Effective electron mass, band gap and lattice parameter a for a set of crystals with the rock-salt structure

For 6 crystals with the rock-salt structure, the table gives the effective electron mass, band gap and lattice parameter a as calculated with AM05. The calculations were run in VASP 6.6.1.

| crystal | electron mass (mₑ) | band gap (eV) | a (Å) |
|---|---|---|---|
| MgS | 0.344 | 2.776 | 5.186 |
| CaS | 0.406 | 2.237 | 5.659 |
| NaBr | 0.323 | 4.143 | 5.999 |
| SrS | 0.407 | 2.385 | 6.002 |
| NaI | 0.274 | 3.649 | 6.490 |
| BaSe | 0.411 | 1.955 | 6.585 |

Of all the crystals here, BaSe has the largest effective electron mass (0.411 mₑ), while NaI has the smallest (0.274 mₑ). The band gap and the effective electron mass mostly move in opposite directions here: when the band gap is larger, the effective electron mass tends to be smaller. Compare NaBr and NaI: the band gap is larger for NaBr (4.143 eV, against 3.649 eV), but the effective electron mass is larger (0.323 mₑ, against 0.274 mₑ). Taking the 3 crystals that contain sulfur on their own, their effective electron mass averages 0.386 mₑ, against 0.336 mₑ for the rest. The effective electron mass rises steadily along the series MgS 0.344 mₑ, CaS 0.406 mₑ, SrS 0.407 mₑ, in which one element descends its group of the periodic table.